**Crystals of space group Pmm2 compared by formation energy, minimum optical phonon frequency and bulk modulus**

The table lists 11 crystals of space group Pmm2 with their formation energy, minimum optical phonon frequency and bulk modulus. All values come from PET-OMAD-S calculations run in UPET.

| crystal | formation energy (eV/atom) | min. optical phonon at Γ (cm⁻¹) | bulk modulus (GPa) |
|---|---|---|---|
| TaWMo2N4 | -0.7031 | 116 | 337.2 |
| PtRuW2 | -0.1273 | 82 | 304.4 |
| ZrNbN2 | -1.4732 | 192 | 262.0 |
| Nb2W2Si3Ge | -0.2428 | 84 | 183.0 |
| TiWSiGe | -0.2724 | 103 | 171.8 |
| GaCu6Sn | -0.0635 | 90 | 123.7 |
| CuAg2Sn | 0.0144 | 68 | 101.7 |
| AlAg6Sb | -0.0151 | 59 | 97.0 |
| CdAg5Pb2 | 0.0528 | 36 | 66.3 |
| Si2Ge3Sn3 | 0.0930 | 39 | 55.8 |
| Mg2Hg2Te2SeS | -0.5853 | 16 | 43.0 |

Now compare the bulk modulus with the minimum optical phonon frequency. Crystals whose bulk modulus is higher mostly have a higher minimum optical phonon frequency too. This is a tendency, not a strict rule. Compare PtRuW2 with TiWSiGe. The bulk modulus is 304.4 GPa for PtRuW2 and 171.8 GPa for TiWSiGe. The minimum optical phonon frequency is 82 cm⁻¹ for PtRuW2 and 103 cm⁻¹ for TiWSiGe. So here the trend breaks, since the minimum optical phonon frequency of PtRuW2 is lower. In the table, TaWMo2N4 has the highest bulk modulus. That value is 337.2 GPa. At the other end sits Mg2Hg2Te2SeS, with 43.0 GPa. Now split the table. 4 crystals contain tungsten. Their mean bulk modulus is 249.1 GPa. The others average 107.1 GPa.